For this exercise we took 7 crystals of three elements and calculated their static permittivity, band gap and refractive index with PBE, using VASP 6.6.1. The results are in the table. Note for beginners: the mean atomic mass was obtained from the chemical formula alone, not from the calculations.

\begin{tabular}{lrrrr}
\hline
crystal & static relative permittivity & band gap (eV) & mean atomic mass (u) & long-wavelength refractive index \\
\hline
Cs2PtCl6 (Fm-3m) & 6 & 2.0 & 74.84 & 1.712 \\
Cs2PdCl6 (Fm-3m) & 6 & 1.4 & 64.99 & 1.769 \\
CeHfO4 (P4/mmm) & 54 & 1.8 & 63.77 & 2.589 \\
Al3GaP4 (P-43m) & 11 & 1.7 & 34.32 & 2.956 \\
KNaF2 (R-3m) & 6 & 5.9 & 25.02 & 1.392 \\
Ca3MgF8 (Immm) & 7 & 6.6 & 24.71 & 1.438 \\
CaMg3F8 (Immm) & 7 & 6.6 & 22.08 & 1.419 \\
\hline
\end{tabular}

The band gap and the refractive index tended to move in opposite directions. Crystals whose band gap was larger mostly had a refractive index that was lower. The trend breaks for Ca3MgF8 and KNaF2. Although the band gap of Ca3MgF8 is larger (6.6 eV, compared with 5.9 eV for KNaF2), the refractive index of Ca3MgF8 is higher (1.438, compared with 1.392). Among the crystals, 3 contain fluorine. Their mean refractive index was 1.416, while the others had a mean refractive index of 2.256. The band gaps we obtained with PBE are likely to be smaller than measured band gaps, since this is usually the case for PBE.